For 9 crystals of space group Cmcm that contain thallium, we calculated the formation energy and volume per atom with PBE+U in VASP, and the results are listed in the table. Do not confuse the mean atomic mass with the calculated values. It is taken from the formula. It is worth remembering that these calculations do not settle whether the crystals can be made. Several of them may exist only on paper.

\begin{tabular}{lrrr}
\hline
crystal & mean atomic mass (u) & formation energy (eV/atom) & volume per atom (Å³) \\
\hline
TiMnTlF7 & 44 & -3.18 & 14.66 \\
HfMnTlF7 & 57 & -3.44 & 15.69 \\
CrTlSnF7 & 51 & -2.68 & 15.85 \\
ZrMnTlF7 & 48 & -3.40 & 15.87 \\
VTlCdO4 & 62 & -1.83 & 16.04 \\
EuHfTlF7 & 67 & -3.79 & 18.65 \\
CrTl2O3 & 85 & -1.50 & 20.49 \\
GdDy2Tl5 & 188 & -0.29 & 27.46 \\
Nd2EuIn2Tl3 & 160 & -0.40 & 29.36 \\
\hline
\end{tabular}

In most cases, going to a crystal with a higher formation energy also brings a larger volume per atom. TiMnTlF7 and EuHfTlF7 run against this: TiMnTlF7 has the higher formation energy (−3.18 eV/atom against −3.79 eV/atom), yet its volume per atom is smaller (14.66 Å³ against 18.65 Å³). If we sort the table by formation energy, GdDy2Tl5 comes out on top with −0.29 eV/atom and EuHfTlF7 at the bottom with −3.79 eV/atom. Here is a clean trend down a group: TiMnTlF7 −3.18 eV/atom, ZrMnTlF7 −3.40 eV/atom, HfMnTlF7 −3.44 eV/atom. The formation energy falls with each step.